We calculated the elastic constant C13 and mean nearest-neighbour distance of 6 crystals of three elements with SevenNet-l3i5+D3(BJ), using SevenNet. The results are summarized in the table.

| crystal | structure | C13 (GPa) | mean nearest-neighbour distance (Å) |
|---|---|---|---|
| Na3LiS4 | P-3m1 | 15 | 2.48 |
| Zr3HfS8 | R-3m | 16 | 2.55 |
| GaAlP2 | P3m1 | 49 | 2.35 |
| ZnSnO2 | I4mm | 45 | 2.09 |
| ZrSi4C5 | R3m | 96 | 1.91 |
| Zn2PI | R3m | 15 | 2.41 |

In most cases, a crystal whose elastic constant C13 is higher has a smaller mean nearest-neighbour distance. The trend does not hold for Zr3HfS8 and Zn2PI. Although Zr3HfS8 has a higher elastic constant C13 (16 GPa versus 15 GPa), its mean nearest-neighbour distance is larger, at 2.55 Å compared with 2.41 Å. Of all entries, ZrSi4C5 shows the smallest mean nearest-neighbour distance, 1.91 Å, while Zr3HfS8 shows the largest, 2.55 Å.